# The mean nearest-neighbour distance, elastic constant C11 and elastic constant C12 of crystals of space group P3m1

Here are 8 crystals of space group P3m1 with their mean nearest-neighbour distance, elastic constant C11 and elastic constant C12. None of these numbers were measured. They come from rVV10 calculations run in the unnamed code.

| crystal | mean nearest-neighbour distance (Å) | C11 (GPa) | C12 (GPa) |
|---|---|---|---|
| PbBr2 | 3.08 | 31.1 | 15.2 |
| ScSn2SbSe5 | 2.86 | 80.7 | 27.6 |
| Zr4Te3Se3S2 | 2.75 | 80.2 | 44.6 |
| Mo2Te3Se | 2.70 | 123.7 | 32.5 |
| HfSnSeS3 | 2.62 | 118.7 | 29.3 |
| GeSnSe2S2 | 2.62 | 98.3 | 37.8 |
| W4Te5S3 | 2.61 | 156.1 | 31.1 |
| Mo4TeS7 | 2.47 | 191.6 | 48.8 |

Crystals with a higher elastic constant C11 mostly have a smaller mean nearest-neighbour distance. The rule is not strict, though. Not every crystal fits. Mo2Te3Se has a higher elastic constant C11 than GeSnSe2S2, 123.7 GPa against 98.3 GPa. Yet its mean nearest-neighbour distance is larger, 2.70 Å against 2.62 Å.